Computed Young's modulus, maximum zone-centre phonon frequency without LO shift, volume per atom and transverse speed of sound across crystals that contain lithium

Here you will find 16 crystals that contain lithium together with their Young's modulus, maximum zone-centre phonon frequency without LO shift, volume per atom and transverse speed of sound. Every value comes from a PET-OMat-S calculation run in UPET.

| crystal | structure | Young's modulus (GPa) | max. phonon at Γ, no LO shift (cm⁻¹) | volume per atom (Å³) | transverse speed of sound (km/s) |
|---|---|---|---|---|---|
| LiNbMoO6 | R3 | 70.8 | 906 | 12.315 | 2.491 |
| LiPbBO4 | I-4 | 87.5 | 875 | 12.173 | 2.451 |
| LiMnAsO4 | I-4 | 46.0 | 761 | 14.242 | 2.260 |
| Li4VO4 | I-4 | 54.9 | 714 | 12.829 | 3.162 |
| Li3FeN2 | Ibam | 163.1 | 647 | 9.058 | 4.582 |
| Li6MnCoN4 | I222 | 151.5 | 640 | 9.031 | 4.370 |
| Li3Ni3RuO8 | R-3m | 115.0 | 625 | 9.904 | 3.069 |
| Li3Fe3PtO8 | R-3m | 122.6 | 576 | 10.331 | 2.937 |
| LiAg2PS4 | I-42m | 38.7 | 479 | 21.644 | 1.979 |
| Li4Pt | Im-3m | 38.3 | 436 | 19.622 | 1.971 |
| SrLiGaP2 | I-4m2 | 67.7 | 435 | 20.049 | 2.647 |
| Li3Sb | P4/mmm | 47.8 | 374 | 18.336 | 2.423 |
| LiCeBi | half-Heusler | 56.7 | 330 | 27.134 | 1.734 |
| LiLaCdAs2 | Pmmm | 71.2 | 327 | 22.231 | 2.135 |
| LiLaCdP2 | Pmmm | 81.6 | 327 | 20.230 | 2.478 |
| NaLi2As | Heusler | 58.2 | 318 | 16.642 | 2.937 |

Of all entries, NaLi2As has the lowest maximum zone-centre phonon frequency without LO shift and LiNbMoO6 the highest, at 318 cm⁻¹ and 906 cm⁻¹ respectively. Crystals with a larger volume per atom tend to have a lower maximum zone-centre phonon frequency without LO shift, though not in every case.

The trend does not hold for LiNbMoO6 and Li6MnCoN4. LiNbMoO6 has a larger volume per atom than Li6MnCoN4 (12.315 Å³ and 9.031 Å³). Its maximum zone-centre phonon frequency without LO shift of 906 cm⁻¹ is still higher than the 640 cm⁻¹ of Li6MnCoN4. LiAg2PS4 likewise does not follow the tendency when set against NaLi2As. With 21.644 Å³, its volume per atom is larger than the 16.642 Å³ of NaLi2As, while its maximum zone-centre phonon frequency without LO shift is higher, at 479 cm⁻¹ compared with 318 cm⁻¹. If you split the table, the 6 crystals that contain oxygen come to a mean maximum zone-centre phonon frequency without LO shift of 743 cm⁻¹, compared with 431 cm⁻¹ for the rest. These calculations cover properties, not whether a crystal can be made, and some of the crystals listed are purely hypothetical.